# Table: density of states near the Fermi level, density, lattice parameter a and lattice parameter b for crystals of space group P2_1 that contain germanium

Here are the calculated density of states near the Fermi level, density, lattice parameter a and lattice parameter b for 13 crystals of space group P2_1 that contain germanium, obtained with PBEsol in GPAW 26.7.0.

| crystal | DOS within 0.2 eV of the Fermi level (states/eV per atom) | density (g/cm³) | a (Å) | b (Å) |
|---|---|---|---|---|
| IrMoGe2 | 0.656 | 12.096 | 4.93 | 4.84 |
| CoPtGe2 | 0.479 | 11.571 | 4.59 | 4.53 |
| RuMoGe2 | 0.653 | 9.760 | 4.89 | 4.86 |
| CoPdGe2 | 0.523 | 9.351 | 4.77 | 4.75 |
| PdRuSiGe | 0.155 | 9.279 | 4.79 | 4.75 |
| CoMoGe2 | 0.866 | 9.034 | 4.82 | 4.72 |
| CoNiGe2 | 0.509 | 8.902 | 4.61 | 4.62 |
| Pd2SiGe | 0.300 | 8.722 | 4.97 | 4.72 |
| MnFeGe2 | 0.729 | 8.443 | 4.65 | 4.66 |
| CoNiSiGe | 0.447 | 7.837 | 4.51 | 4.53 |
| Fe2SiGe | 0.899 | 7.608 | 4.52 | 4.52 |
| Ni2SiGe | 0.367 | 7.574 | 4.59 | 4.53 |
| Mn2SiGe | 0.684 | 7.344 | 4.57 | 4.56 |

As a tendency, a larger lattice parameter b goes with a larger lattice parameter a. Compare RuMoGe2 with Pd2SiGe: lattice parameter b 4.86 Å against 4.72 Å, lattice parameter a 4.89 Å against 4.97 Å. The lattice parameter b of RuMoGe2 is larger, and still its lattice parameter a is smaller. The 3 crystals that contain molybdenum have a mean lattice parameter a of 4.88 Å. For the others the mean is 4.66 Å.